Density, formation energy, mean nearest-neighbour distance and net spin moment per atom of crystals that contain tungsten

The table summarizes the density, formation energy, mean nearest-neighbour distance and net spin moment per atom computed for 12 crystals that contain tungsten, using the PBEsol method as implemented in the unnamed plane-wave code.

| crystal | structure | density (g/cm³) | formation energy (eV/atom) | mean nearest-neighbour distance (Å) | net moment per atom (μB) |
|---|---|---|---|---|---|
| EuHfAgWO6 | F-43m | 9.4 | -2.401 | 2.13 | 0.679 |
| V3WO8 | Cmmm | 6.4 | -2.356 | 1.92 | 0.374 |
| NbV2WO8 | Imm2 | 6.6 | -2.387 | 1.95 | 0.343 |
| HfV2WO8 | Cmm2 | 7.6 | -2.582 | 1.94 | 0.331 |
| VWO4 | Cmmm | 8.0 | -2.219 | 1.94 | 0.270 |
| Hf2VWO8 | Cmmm | 8.5 | -2.776 | 1.98 | 0.248 |
| CoW7 | C2/m | 18.4 | 0.124 | 2.69 | 0.232 |
| RuWO5 | P4/mmm | 5.1 | -1.384 | 1.84 | 0.178 |
| IrWO4 | I4_1md | 11.1 | -1.393 | 1.96 | 0.161 |
| VWO5 | Pmn2_1 | 5.9 | -2.241 | 1.79 | 0.120 |
| Hf5Cr2WN8 | Cm | 12.5 | -1.108 | 2.16 | 0.115 |
| Nb3Co6CuW3 | Cm | 12.4 | -0.105 | 2.47 | 0.009 |

With 0.679 μB, the net spin moment per atom of EuHfAgWO6 is the largest in the set. The smallest net spin moment per atom, 0.009 μB, is calculated for Nb3Co6CuW3. A broad inverse correlation between formation energy and net spin moment per atom is observed, with a higher formation energy mostly going together with a smaller net spin moment per atom. This tendency is not followed by V3WO8 and Hf2VWO8. Although the formation energy of V3WO8 is higher (-2.356 eV/atom against -2.776 eV/atom), its net spin moment per atom of 0.374 μB is larger than the 0.248 μB of Hf2VWO8. CoW7 and VWO5 do not follow the tendency either. With 0.124 eV/atom against -2.241 eV/atom, the formation energy of CoW7 is higher, but its net spin moment per atom is larger (0.232 μB against 0.120 μB). The mean net spin moment per atom is 0.300 μB for the 9 members that contain oxygen and 0.119 μB for the remainder of the set. A close match in formation energy between EuHfAgWO6 (-2.401 eV/atom) and V3WO8 (-2.356 eV/atom) is not reflected in the net spin moment per atom, which amounts to 0.679 μB and 0.374 μB, respectively.